## The densities of states near the Fermi level of crystals of space group Pm that contain silicon

For 9 crystals of space group Pm that contain silicon, the table gives the densities of states near the Fermi level. The values come from calculations with r2SCAN, carried out in VASP 6.6.1. The calculations start from structures relaxed with another method, PBEsol. The column of mean atomic masses is taken from the formulas rather than computed.

```
crystal,mean atomic mass (u),DOS within 0.2 eV of the Fermi level (states/eV per atom)
Ni2Pt2Si3Ge,83.05,0.321
Pt3IrSi4,111.22,0.211
Pd3PtSi2Ge2,89.47,0.242
Ni2Pd2Si3Ge,60.89,0.305
PdPt3Si4,100.50,0.217
Ir4Si3Ge,115.72,0.419
NiPtIr2Si4,93.82,0.169
Ni3PtSi4,60.44,0.247
ZrHfNi2Si4,62.43,0.254
```

Within this set, knowing the density of states near the Fermi level of a crystal says little about its mean atomic mass. A mean density of states near the Fermi level of 0.322 states/eV per atom holds for the 4 crystals that contain germanium. The rest have a mean of 0.220 states/eV per atom.